For 18 crystals that contain carbon, we calculated the elastic constant C11, volume per atom and elastic constant C13 with MACE-MPA-0 in MACE, and the results are collected in the table below.

```
crystal,structure,C11 (GPa),volume per atom (Å³),C13 (GPa)
ZrSiC2,R3m,111,13.44,93
Ga2CO,R3m,209,12.65,71
Nb4CS2N,P-3m1,252,13.55,133
Si6GeSn2C7,P3m1,263,13.12,92
ZrSi5SnC5,P3m1,266,13.15,55
Ti5SiC6,P31m,284,11.80,83
TiCrC,R3m,310,10.96,128
Si3PbC4,P3m1,333,12.41,108
HfWCN,P3m1,362,11.19,124
HfTa3C2O2,P3m1,370,11.57,155
GeSiC2,P3m1,370,11.46,60
Si5SnC6,P3m1,389,11.42,77
LiAgB2C2,P-3m1,410,9.13,22
LaScB4C4,P4/m,506,10.28,73
TaMoC2,P-6m2,540,10.95,261
TaVMoC3,P3m1,542,10.30,240
TaNbCN,P4/mmm,551,11.07,192
Zr3Ta5C8,R-3m,615,11.79,219
```

A higher elastic constant C11 mostly goes together with a smaller volume per atom. One departure from this trend involves Zr3Ta5C8 and TiCrC: although the elastic constant C11 of Zr3Ta5C8 is higher (615 GPa versus 310 GPa), its volume per atom, 11.79 Å³, is larger than that of TiCrC, 10.96 Å³. Of the crystals in the table, 3 contain zirconium. Their mean volume per atom is 12.79 Å³, whereas that of the others is 11.46 Å³.